For 14 point defects in crystals that contain tungsten, the defect formation energy, outward shift of the neighbours and gap between filled and empty levels were calculated with PBE+D3(BJ) using GPAW and are given below.

```
crystal    crystal structure                                                                  defect  defect formation energy (eV)  mean outward shift of neighbours (Å)  gap between filled and empty levels (eV)
WMoS4                    R3m                                       S-on-W antisite, cell of 24 atoms                          6.29                                  0.04                                      0.00
W2TeS3                  Imm2                               W vacancy (site 3 of 3), cell of 23 atoms                          6.07                                  0.02                                      0.00
WMoO4                  P-6m2                                             W vacancy, cell of 23 atoms                          5.20                                  0.07                                      0.00
WMoSe4                 P-6m2  Mo vacancy, −1.6% biaxial strain in the (0001) plane, cell of 23 atoms                          5.18                                 −0.08                                      0.00
W2Se3S                 P-6m2                        Se-on-W antisite (site 1 of 3), cell of 36 atoms                          4.89                                  0.13                                      0.00
W4Se3S5                   Pm                               S vacancy (site 2 of 5), cell of 23 atoms                          3.70                                 −0.04                                      0.22
WMoTe2S2                P3m1                                             W vacancy, cell of 23 atoms                          3.53                                 −0.03                                      0.00
WMoSe2S2                P3m1                               S vacancy (site 1 of 4), cell of 35 atoms                          3.47                                  0.02                                      0.00
WMoTe2Se2               P3m1                                             W vacancy, cell of 23 atoms                          3.32                                 −0.01                                      0.00
WMoTeSe3                P3m1                                            Te vacancy, cell of 23 atoms                          2.35                                 −0.08                                      0.19
WSeS                   P-6m2                                      Se-on-S antisite, cell of 24 atoms                          0.56                                  0.03                                      0.82
WMoSe3S                 P3m1                                      W-on-Mo antisite, cell of 24 atoms                          0.25                                  0.00                                      0.71
CrWSe2S2                P3m1                                      W-on-Cr antisite, cell of 24 atoms                         −0.28                                  0.07                                      0.26
W3MoSe6S2               P3m1                        S-on-Se antisite (site 3 of 6), cell of 36 atoms                         −0.62                                 −0.03                                      0.54
```

The W vacancy in WMoO4 and the Mo vacancy in WMoSe4 are nearly alike in defect formation energy (5.20 eV and 5.18 eV) yet differ clearly in outward shift of the neighbours (0.07 Å and −0.08 Å). No consistent connection is found here between defect formation energy and outward shift of the neighbours. The 9 crystals that contain molybdenum have a mean outward shift of the neighbours of −0.01 Å, against 0.04 Å for the remaining ones.

Neutral defects are assumed throughout, and their energies are referred to the pure elements, with which atoms are exchanged.